Below are 8 crystals of space group R3m with their elastic constant C11 and mean nearest-neighbour distance. I computed every value in MACE at the MACE-MPA-0 level. Whether each of these crystals can be made is not something these calculations can tell. A few exist only on paper.

| crystal | C11 (GPa) | mean nearest-neighbour distance (Å) |
|---|---|---|
| KNbO3 | 177.6 | 2.088 |
| BaSrHf6O12 | 212.6 | 2.144 |
| Sc2GaIn2N5 | 323.9 | 2.255 |
| Zn4PbSeS4 | 85.2 | 2.422 |
| Zr2MnCoSe2 | 202.3 | 2.534 |
| Na4ZnAsP | 53.4 | 2.655 |
| AlAgTe2 | 45.0 | 2.661 |
| GaBiSbAs | 59.5 | 2.902 |

The mean nearest-neighbour distance and the elastic constant C11 tend to run against each other: where the mean nearest-neighbour distance is larger, the elastic constant C11 is mostly lower. This does not hold for Sc2GaIn2N5 and KNbO3: Sc2GaIn2N5 has the larger mean nearest-neighbour distance of the two, 2.255 Å against 2.088 Å, and still the higher elastic constant C11, 323.9 GPa against 177.6 GPa.